## Crystals of space group P-42m: density and lattice parameter a

For this comparison I took 14 crystals of space group P-42m and calculated their density and lattice parameter a with PET-OMat-S+D3(BJ), using UPET. Unlike the other values, the mean atomic mass comes straight from the chemical formula.

| crystal | density (g/cm³) | mean atomic mass (u) | a (Å) |
|---|---|---|---|
| Ag2HgI4 | 6.018 | 132.0 | 6.3331 |
| Hg4Te2SeS | 7.736 | 146.1 | 6.3106 |
| In4Sb2AsP | 5.425 | 101.1 | 6.2763 |
| Hg4TeSe2S | 7.757 | 140.0 | 6.2133 |
| Cu2HgI4 | 6.198 | 119.3 | 5.9997 |
| Ga5CuTe8 | 5.777 | 102.4 | 5.8891 |
| AlGaIn2As4 | 5.081 | 78.3 | 5.8820 |
| Al4Sb2AsP | 3.784 | 57.2 | 5.8459 |
| AlGa2InAs4 | 4.975 | 72.6 | 5.7837 |
| Al4SbAs2P | 3.614 | 51.3 | 5.7365 |
| Au2WS4 | 6.905 | 100.9 | 5.7289 |
| Zr2HfTiO8 | 6.845 | 44.7 | 5.0710 |
| ZrHf3O8 | 9.414 | 62.9 | 5.0615 |
| Al2GaInN4 | 5.144 | 36.8 | 4.5633 |

Crystals with a larger lattice parameter a mostly turn out to have a higher mean atomic mass as well. The tendency does not hold for Al4Sb2AsP compared with Au2WS4. Although the lattice parameter a of Al4Sb2AsP is larger (5.8459 Å against 5.7289 Å), its mean atomic mass, 57.2 u, is lower than the 100.9 u of Au2WS4. A further case is In4Sb2AsP compared with Cu2HgI4. Here In4Sb2AsP has the larger lattice parameter a (6.2763 Å, against 5.9997 Å for Cu2HgI4), and still its mean atomic mass of 101.1 u is lower than the 119.3 u I obtained for Cu2HgI4. The 4 crystals that contain mercury have a mean lattice parameter a of 6.2142 Å, the others one of 5.5838 Å.